Calculated mean nearest-neighbour distance and surface energy for films with (100) faces

We run SevenNet-l3i5+D3(BJ) calculations in SevenNet on 9 films with (100) faces and collect their mean nearest-neighbour distance and surface energy in the table below.

```
crystal          crystal structure    film  mean nearest-neighbour distance (Å)  surface energy (J/m²)
BaScIO2(100)                  Cmcm   6.0 Å                                 2.39                   0.88
In3As2P(100)                    C2   6.3 Å                                 2.60                   0.73
SiO2(100)                   rutile  18.9 Å                                 1.76                   1.55
BaLiTeF(100)                P4/nmm   4.5 Å                                 2.59                   0.59
YAl2N3(100)                 P2_1/m  11.1 Å                                 1.95                   2.97
ZrSi3O8(100)                  Cmmm   9.1 Å                                 1.78                   1.44
ZrTiO4(100)                   Pmma   3.9 Å                                 1.91                   0.84
Cs2NbCuSe4(100)               Fddd   5.7 Å                                 2.68                   0.76
ZrO2(100)                   Pca2_1  10.5 Å                                 2.05                   1.51
```

If we scan the surface energy column, YAl2N3(100) comes out on top and BaLiTeF(100) ends up at the bottom. If we compare any two crystals, the one with the larger mean nearest-neighbour distance most often has the lower surface energy. Take YAl2N3(100) and ZrSi3O8(100). The mean nearest-neighbour distance of YAl2N3(100) is larger, 1.95 Å against 1.78 Å, but its surface energy, 2.97 J/m², is higher than that of ZrSi3O8(100), 1.44 J/m².